# Crystals of space group P2 that contain oxygen: lattice parameter b and lattice parameter a

I calculated the lattice parameter b and lattice parameter a of 8 crystals of space group P2 that contain oxygen with PET-OMAD-S in UPET, and the table below lists the results.

| crystal | b (Å) | a (Å) |
|---|---|---|
| HfSiO4 | 6.154 | 5.7124 |
| TiSiGeO6 | 5.927 | 5.2816 |
| AlSiGeO6 | 5.921 | 5.2270 |
| HfSn3O8 | 5.721 | 4.8056 |
| WGePbO6 | 5.499 | 5.8470 |
| TaNbAl2O8 | 5.451 | 4.5352 |
| HfNbSi2O8 | 5.331 | 5.1638 |
| TaAl2PO8 | 5.259 | 4.3688 |

- Crystals with a larger lattice parameter a mostly have a larger lattice parameter b as well, though not without exceptions.
- WGePbO6 does not fit this: its lattice parameter a is larger than that of TiSiGeO6 (5.8470 Å against 5.2816 Å), yet its lattice parameter b is smaller (5.499 Å against 5.927 Å).
- I get a mean lattice parameter b of 5.833 Å for the 4 crystals that contain silicon and 5.482 Å for the remaining ones.